### Calculated volume per atom and Young's modulus of crystals with the rock-salt structure

Calculations with PBE+SOC in the unnamed code give the volume per atom and Young's modulus for each of the 9 crystals with the rock-salt structure in the table.

```json
[
  {"crystal": "NbC", "volume per atom (Å³)": 11.28, "Young's modulus (GPa)": 496.46},
  {"crystal": "HfC", "volume per atom (Å³)": 12.54, "Young's modulus (GPa)": 435.22},
  {"crystal": "TiC", "volume per atom (Å³)": 10.17, "Young's modulus (GPa)": 433.77},
  {"crystal": "HfN", "volume per atom (Å³)": 11.74, "Young's modulus (GPa)": 389.10},
  {"crystal": "ScN", "volume per atom (Å³)": 11.48, "Young's modulus (GPa)": 371.56},
  {"crystal": "NbN", "volume per atom (Å³)": 10.80, "Young's modulus (GPa)": 318.36},
  {"crystal": "TlCl", "volume per atom (Å³)": 34.55, "Young's modulus (GPa)": 18.44},
  {"crystal": "TlBr", "volume per atom (Å³)": 38.47, "Young's modulus (GPa)": 17.03},
  {"crystal": "TlI", "volume per atom (Å³)": 44.67, "Young's modulus (GPa)": 15.55}
]
```

The highest Young's modulus belongs to NbC, at 496.46 GPa. The lowest Young's modulus belongs to TlI, at 15.55 GPa. The volume per atom mostly runs against the Young's modulus: crystals with a higher Young's modulus generally show a smaller volume per atom. The trend does not hold for HfC and NbN. Although HfC has the higher Young's modulus, 435.22 GPa compared with 318.36 GPa, its volume per atom of 12.54 Å³ is larger than that of NbN, 10.80 Å³. Consider TlCl 18.44 GPa, TlBr 17.03 GPa, TlI 15.55 GPa. Replacing one element with the next one down its group lowers the Young's modulus at every step.